On the maximum atomic spin moment and maximum gap near the Fermi level of point defects in crystals that contain sulfur

Each of the 9 point defects in crystals that contain sulfur in the table has been treated with PBEsol in Quantum ESPRESSO, and the maximum atomic spin moment and maximum gap near the Fermi level given there are the results of these calculations.

| crystal | crystal structure | defect | max. spin moment of an atom (μB) | max. gap near the Fermi level (eV) |
|---|---|---|---|---|
| MgSO4 | Pnma | 3.12% N | 0.4 | 4.4 |
| Al2CdS4 | I-4 | Au-doped, cell of 35 atoms | 0.2 | 2.0 |
| MgZn4S5 | R3m | 6.67% P | 0.3 | 1.7 |
| VTl3S4 | I-43m | I-doped, cell of 32 atoms | 0.7 | 1.6 |
| Li3BS3 | Pnma | Ge-doped, cell of 28 atoms | 0.2 | 1.5 |
| SiGeS4 | I-4 | As-doped, cell of 30 atoms | 0.3 | 0.8 |
| GeSeS | Cc | 8.33% Sb | 0.2 | 0.6 |
| Na3LiS4 | P3m1 | 4.17% N | 0.4 | 0.4 |
| MnS | R-3m | S interstitial, cell of 29 atoms | 3.8 | 0.4 |

Ordering the crystals by maximum atomic spin moment does not bring any clear order into their values of maximum gap near the Fermi level.